The table contains 9 point defects in crystals that contain silicon together with their distance to the site's neighbours and density of states near the Fermi level, which were calculated with r2SCAN in VASP 6.6.1.

| crystal | crystal structure | defect | mean distance to neighbours (Å) | DOS within 0.4 eV of the Fermi level (states/eV per atom) |
|---|---|---|---|---|
| Ta2WSi6 | C222 | 4.17% Sn | 2.898 | 0.255 |
| Ti5W3Si6Ge2 | Pmm2 | 16.7% As | 2.855 | 0.460 |
| ZrCuSiAs | P4/nmm | Sn-doped, cell of 32 atoms | 2.722 | 0.196 |
| Si3Sn2C | P3m1 | In-doped, cell of 24 atoms | 2.652 | 0.189 |
| TiVSi2 | Cmmm | Mn-doped, cell of 32 atoms | 2.652 | 0.631 |
| Cr3Si | Pm-3n | Cu-doped, cell of 32 atoms | 2.617 | 0.699 |
| Si2GeSn | P3m1 | 11.1% Mg | 2.566 | 0.114 |
| Si4Ge3C | R3m | 25% Al | 2.452 | 0.175 |
| TaNb2SiC4 | P3m1 | N-doped, cell of 32 atoms | 2.019 | 0.402 |

The density of states near the Fermi level ranged from 0.114 states/eV per atom for Si2GeSn with 11.1% Mg to 0.699 states/eV per atom for Cu-doped Cr3Si. Sorting the crystals by density of states near the Fermi level did not bring them into any recognisable order of distance to the site's neighbours.